**Density, mean nearest-neighbour distance and density of states near the Fermi level of crystals of two elements**

This table holds calculated density, mean nearest-neighbour distance and density of states near the Fermi level for 9 crystals of two elements. The method is PBE, and the program is GPAW.

| crystal | density (g/cm³) | mean nearest-neighbour distance (Å) | DOS within 0.2 eV of the Fermi level (states/eV per atom) |
|---|---|---|---|
| Ge4C (C2/m) | 5.4 | 2.134 | 0.076 |
| FeSi (zinc blende) | 4.0 | 2.252 | 1.595 |
| Hg2B (rutile) | 11.8 | 2.336 | 0.337 |
| Ge7Sn (Pmm2) | 5.1 | 2.519 | 0.041 |
| PtSi (Pmma) | 12.5 | 2.536 | 0.361 |
| Ni3Ru7 (Amm2) | 11.3 | 2.580 | 1.177 |
| W2Mo3 (C2/m) | 13.7 | 2.742 | 0.576 |
| Ag2I3 (R-3c) | 6.0 | 2.987 | 1.141 |
| Ba2Sb (I4/mmm) | 5.0 | 3.579 | 0.605 |

The density ranges from 4.0 g/cm³ for FeSi up to 13.7 g/cm³ for W2Mo3. Between the density and the density of states near the Fermi level there is no clear pattern here.